The table lists the density and volume per atom of 8 crystals that contain nickel, calculated with revPBE in GPAW. The column of mean atomic mass is fixed by the composition and does not depend on the calculations.

```
crystal                mean atomic mass (u)  density (g/cm³)  volume per atom (Å³)
InNi2 (P6_3/mmc)                       77.4              8.9                14.366
GaNi2 (P6_3/mmc)                       62.4              8.5                12.167
Ni3Si (Cu3Au type)                     51.0              7.7                10.962
NiCu2 (fluorite)                       61.9              7.2                14.217
AlNi (CsCl type)                       42.8              5.8                12.322
TiNiSi (half-Heusler)                  44.9              5.1                14.679
Ti2Ni (antifluorite)                   51.5              5.0                16.948
MgNi3Si (Pm-3m)                        45.7              4.9                15.503
```

The density broadly decreases as the volume per atom increases across the table. The trend does not hold for InNi2 relative to Ni3Si. The volume per atom is larger for InNi2 (14.366 Å³) than for Ni3Si (10.962 Å³), while the density is higher for InNi2 (8.9 g/cm³) than for Ni3Si (7.7 g/cm³).

Although the atoms of InNi2 take up more room than those of Ni3Si, InNi2 is the denser crystal. Density is mean atomic mass over volume per atom, and the mean atomic mass of InNi2, 77.4 u, exceeds that of Ni3Si, 51.0 u, enough to outweigh the larger volume. With a volume per atom of 12.167 Å³, GaNi2 nearly matches AlNi at 12.322 Å³, yet the density differs markedly, 8.5 g/cm³ against 5.8 g/cm³.